**Computed minimum direct gap and mean nearest-neighbour distance across crystals of space group I-4m2**

Calculations with rev-vdW-DF2 in CP2K give the minimum direct gap and mean nearest-neighbour distance shown here. The set holds 13 crystals of space group I-4m2. The formula fixes the mean atomic mass. It is not an output of the calculations.

```
crystal,minimum direct gap (eV),mean nearest-neighbour distance (Å),mean atomic mass (u)
ZnPb2Te3,0.7,2.94,143.8
Sc2GeTe4,0.2,2.90,96.1
ZnCd2Te3,0.6,2.78,112.2
ZrHfS4,0.6,2.52,66.3
Mg2CdS3,2.2,2.49,42.9
SiGe2,0.6,2.44,57.8
Ga2InP3,0.8,2.42,57.9
Al3AsP2,1.9,2.40,36.3
Zn2CdS3,1.4,2.39,56.6
In2BP3,0.3,2.33,55.6
ZrHfO4,4.3,2.07,55.6
TiGeO4,2.6,1.92,30.7
AlB2PN2,1.4,1.78,17.9
```

The largest mean nearest-neighbour distance belongs to ZnPb2Te3 (2.94 Å). The smallest mean nearest-neighbour distance belongs to AlB2PN2 (1.78 Å). There is a tendency here. Crystals with a higher mean atomic mass mostly show a larger mean nearest-neighbour distance too. One exception is Zn2CdS3 compared with Mg2CdS3. The mean atomic mass of Zn2CdS3 is higher (56.6 u against 42.9 u). Its mean nearest-neighbour distance, 2.39 Å, is still smaller than the 2.49 Å of Mg2CdS3. Another case goes against the trend. Compare ZrHfO4 with Al3AsP2. For mean atomic mass, ZrHfO4 leads with 55.6 u, while Al3AsP2 has 36.3 u. For mean nearest-neighbour distance, the order does not follow: ZrHfO4 has 2.07 Å, Al3AsP2 has 2.40 Å, so the value for ZrHfO4 is smaller.